# Calculated volume per atom and elastic constant C44: crystals of space group F-43m that contain chlorine

The table lists volume per atom and elastic constant C44 for 6 crystals of space group F-43m that contain chlorine. All values were calculated with PET-MAD-S 1.6 in UPET.

```
crystal      volume per atom (Å³)  C44 (GPa)
CsNaGeCl6                  29.960       7.24
CsKTeCl6                   30.910       8.56
CsRbInAuCl6                28.922      10.14
CsRbInCuCl6                26.235      19.68
CsRbLiInCl6                26.898      17.42
CsRbInAgCl6                28.694      11.27
```

The elastic constant C44 is highest for CsRbInCuCl6 (19.68 GPa). It is lowest for CsNaGeCl6 (7.24 GPa). The elastic constant C44 and the volume per atom tend to move in opposite directions in this table. Compare CsKTeCl6 with CsNaGeCl6. The elastic constant C44 of CsKTeCl6 is higher: 8.56 GPa against 7.24 GPa. The volume per atom of CsKTeCl6 is larger: 30.910 Å³ against 29.960 Å³.